The table below lists the effective electron mass and band gap of 13 crystals of space group P-6m2, calculated at the PBEsol level with SIESTA. Unlike the other columns, the mean atomic mass is fixed by the formula and not calculated.

```
crystal	electron mass (mₑ)	band gap (eV)	mean atomic mass (u)
LuY2ScO6	0.9	3.0	49.4
LuScAl2O6	0.3	2.6	37.0
Mg3SeS2	0.5	1.9	36.0
Sc2AlBiO6	0.7	1.9	42.2
Ca3SeS2	0.6	1.8	43.9
Sc2BrNF2	3.6	1.6	37.0
NaBiS2	0.2	1.5	74.0
GaInBi2O6	0.4	1.2	69.8
Mg2TeSe	0.3	1.2	63.8
Lu2ScGaS6	0.3	0.6	65.7
NaLi2CuS2	0.1	0.5	27.4
KZnAs	0.1	0.4	59.8
SiGe	0.3	0.4	50.4
```

Averaged over the 5 crystals that contain scandium, the effective electron mass is 1.2 mₑ. For the others the mean is 0.3 mₑ. The data suggest that the effective electron mass is generally larger for crystals with a larger band gap. LuScAl2O6 and Sc2BrNF2 are an exception: the band gap of LuScAl2O6 is larger (2.6 eV against 1.6 eV), but its effective electron mass of 0.3 mₑ is smaller than that of Sc2BrNF2 (3.6 mₑ).